Crystals of space group P-3m1: Young's modulus, elastic constant C13 and elastic constant C33

For 15 crystals of space group P-3m1, the Young's modulus, elastic constant C13 and elastic constant C33 were calculated with MACE-MPA-0 using MACE. The results are given in the table. Mean atomic masses were computed from the formula of each crystal and are not results of the calculations. It cannot be concluded from these calculations that all of the crystals can be made. Some have not been realized outside computation.

| crystal | Young's modulus (GPa) | mean atomic mass (u) | C13 (GPa) | C33 (GPa) |
|---|---|---|---|---|
| HfNb2O6 | 215.9 | 51.14 | 251.7 | 325.44 |
| ZrWN2 | 287.8 | 75.77 | 236.7 | 500.56 |
| Ti2NbCN2 | 433.0 | 38.11 | 199.9 | 465.37 |
| Zr4Nb2CN5 | 394.9 | 52.73 | 173.5 | 541.31 |
| Nb2CrCN2 | 300.1 | 46.31 | 167.5 | 337.96 |
| Ti3SbO2 | 63.8 | 49.56 | 150.5 | 236.59 |
| Ti4CN3 | 400.3 | 30.69 | 145.6 | 542.26 |
| Ti4Nb2CN5 | 449.2 | 38.28 | 145.1 | 491.99 |
| LaLuSc2O6 | 160.7 | 49.98 | 108.2 | 202.55 |
| TiZnAg2O4 | 101.3 | 49.12 | 68.2 | 268.85 |
| Bi2SbTe2S | 32.5 | 137.83 | 46.5 | 49.31 |
| ZnNiBi2 | 72.6 | 135.51 | 45.3 | 99.46 |
| SiGe | 112.9 | 50.36 | 38.1 | 157.29 |
| K3I2Cl | 17.3 | 67.76 | 9.5 | 19.09 |
| Ba2Sr7 | 11.3 | 98.67 | 3.6 | 26.63 |

Of the crystals in the table, HfNb2O6 has the highest elastic constant C13 (251.7 GPa) and Ba2Sr7 the lowest elastic constant C13 (3.6 GPa). Crystals with a higher elastic constant C33 tend to have a higher elastic constant C13, although not without exception. Ti4CN3 and HfNb2O6 do not follow this trend. Ti4CN3 has the higher elastic constant C33 (542.26 GPa against 325.44 GPa), but its elastic constant C13 is lower (145.6 GPa against 251.7 GPa).